The band gaps of the 12 crystals that contain oxygen in the following table are calculated values, obtained with r2SCAN as implemented in GPAW. Each structure entered these calculations after a prior relaxation with PBE. The mean atomic mass is fixed by the formula of each crystal and is therefore not a calculated quantity.

| crystal | band gap (eV) | mean atomic mass (u) |
|---|---|---|
| BeO (rock salt) | 9.26 | 13 |
| SiGeO4 (P6_3) | 4.92 | 27 |
| GeO2 (P3_221) | 3.85 | 35 |
| YCoO3 (Pnma) | 1.05 | 39 |
| Zr3GeO8 (C2/m) | 2.63 | 40 |
| GeSn3O8 (Immm) | 1.29 | 46 |
| Ba3Ti4PbO12 (I4mm) | 2.40 | 50 |
| CdCuO2 (P4/mmm) | 0.00 | 52 |
| WSnO5 (I4mm) | 2.51 | 55 |
| BaMoO3 (cubic perovskite) | 0.00 | 56 |
| Zn2SeO (Cmmm) | 0.64 | 56 |
| RuPb2O4 (I4/mmm) | 0.00 | 83 |

The band gap and the mean atomic mass tend to move in opposite directions: where the band gap is larger, the mean atomic mass is mostly lower. This is not without exceptions. WSnO5, whose band gap of 2.51 eV is larger than that of YCoO3 (1.05 eV), has a mean atomic mass of 55 u, which is higher than the 39 u of YCoO3.